# Formation energy, mean nearest-neighbour distance and density of crystals of four elements

This table gives calculated formation energy, mean nearest-neighbour distance and density for 10 crystals of four elements. The method is PBE, and the calculations were done in GPAW. The mean atomic mass is not a calculated result. It follows from the chemical formula.

| crystal | structure | formation energy (eV/atom) | mean nearest-neighbour distance (Å) | density (g/cm³) | mean atomic mass (u) |
|---|---|---|---|---|---|
| Fe5Co2Ni2Pd | P4/mmm | 0.0185 | 2.4852 | 8.536 | 62.09 |
| Si3Ge4Sn2C | P3m1 | 0.3772 | 2.3602 | 4.616 | 62.42 |
| Be3Pb3Se4S2 | P4mm | -0.2633 | 2.3529 | 6.017 | 85.72 |
| ZrHf2NbO8 | Pmm2 | -3.1342 | 2.0674 | 8.276 | 55.76 |
| Ti3VWSi3 | P6_322 | -0.6741 | 2.5458 | 6.455 | 57.83 |
| KNaNiF4 | I4mm | -2.2881 | 2.1350 | 3.220 | 28.11 |
| SrZrTi2O6 | P4/mmm | -2.7418 | 2.0837 | 5.207 | 37.06 |
| Ta2NbVGe2 | P3m1 | 0.0852 | 2.6352 | 10.287 | 108.50 |
| AlGa4Sb2As3 | Cm | -0.2782 | 2.5344 | 4.909 | 77.42 |
| La2YScO6 | P3m1 | -3.3364 | 2.2610 | 5.742 | 50.77 |

At one end of the formation energy column stands Si3Ge4Sn2C with 0.3772 eV/atom. At the other end stands La2YScO6 with -3.3364 eV/atom. There is a broad trend in the table. A higher mean atomic mass tends to go with a higher formation energy, though not in every case. Compare Be3Pb3Se4S2 with Si3Ge4Sn2C. With 85.72 u against 62.42 u, Be3Pb3Se4S2 has the higher mean atomic mass. Its formation energy, however, is lower, at -0.2633 eV/atom against 0.3772 eV/atom. Likewise, ZrHf2NbO8 has a higher mean atomic mass than KNaNiF4 (55.76 u against 28.11 u), while its formation energy is lower (-3.1342 eV/atom against -2.2881 eV/atom). Taken as a group, the 3 crystals that contain oxygen have a mean formation energy of -3.0708 eV/atom. The remaining crystals have a mean of -0.4318 eV/atom.